# Calculated band gap, density and mean nearest-neighbour distance of crystals that contain selenium

Calculated with r2SCAN in GPAW 26.7.0, the band gap, density and mean nearest-neighbour distance of 15 crystals that contain selenium are summarized in the following table.

| crystal | structure | band gap (eV) | density (g/cm³) | mean nearest-neighbour distance (Å) |
|---|---|---|---|---|
| HgSe | zinc blende | 0.00 | 7.788 | 2.69 |
| CuSe | rock salt | 0.00 | 7.076 | 2.56 |
| Cu2Se | antifluorite | 0.00 | 7.041 | 2.51 |
| BiSbTe2Se | Cm | 0.62 | 6.595 | 2.91 |
| CuSe | Cmcm | 0.00 | 5.983 | 2.36 |
| GaCuSeS | P4/mmm | 0.00 | 5.957 | 2.56 |
| WSe3 | ReO3 type | 0.00 | 5.894 | 2.46 |
| Ge4TeSe2S | P4/mmm | 0.00 | 5.579 | 2.74 |
| InCuSeS | Cc | 0.24 | 5.255 | 2.38 |
| Ta2Se5 | C2/m | 0.00 | 5.226 | 2.41 |
| LiSbSe2 | I4_1/amd | 0.00 | 5.165 | 2.83 |
| AlCdAsSe | R3m | 1.61 | 4.797 | 2.48 |
| MgCdSe2 | P-6m2 | 0.77 | 4.673 | 2.63 |
| MgCuSe2 | P-6m2 | 0.00 | 4.605 | 2.53 |
| MgScSe2I | I-4m2 | 2.24 | 3.962 | 2.67 |

Within this set, the band gap shows no evident dependence on the mean nearest-neighbour distance. Although their mean nearest-neighbour distances are almost equal, 2.69 Å for HgSe and 2.67 Å for MgScSe2I, the band gaps differ markedly: 0.00 eV against 2.24 eV. Of all entries, BiSbTe2Se has the largest mean nearest-neighbour distance (2.91 Å) and CuSe (Cmcm) the smallest (2.36 Å).